### Elastic constant C33, formation energy and Young's modulus for a set of crystals of space group P-6m2

The table below lists the elastic constant C33, formation energy and Young's modulus of 8 crystals of space group P-6m2. I calculate all values with PET-MAD-S 1.6 in UPET 0.3.1.

| crystal | C33 (GPa) | formation energy (eV/atom) | Young's modulus (GPa) |
|---|---|---|---|
| Ba2AuPtAs2 | 77 | -1.102 | 76 |
| MgZnGeSb2 | 55 | -0.014 | 24 |
| Al4P2S3 | 138 | -0.596 | 82 |
| V6AlSiC4 | 373 | -0.626 | 354 |
| W2MoN3 | 594 | -0.281 | 320 |
| ZrHfN2 | 517 | -1.953 | 412 |
| RhRu3 | 532 | 0.002 | 355 |
| HfTi5N6 | 609 | -1.889 | 453 |

Crystals with a higher Young's modulus mostly have a higher elastic constant C33 as well, though not without exception. Compare ZrHfN2 with W2MoN3. The Young's modulus is 412 GPa for ZrHfN2 and 320 GPa for W2MoN3. The elastic constant C33 is 517 GPa and 594 GPa. So ZrHfN2 has the higher Young's modulus and yet the lower elastic constant C33. Averaged over the crystals that contain nitrogen, 3 in all, the elastic constant C33 is 573 GPa. For the rest it is 235 GPa. Calculations of this kind cannot show that all of these crystals can be made. Some of them exist only on paper.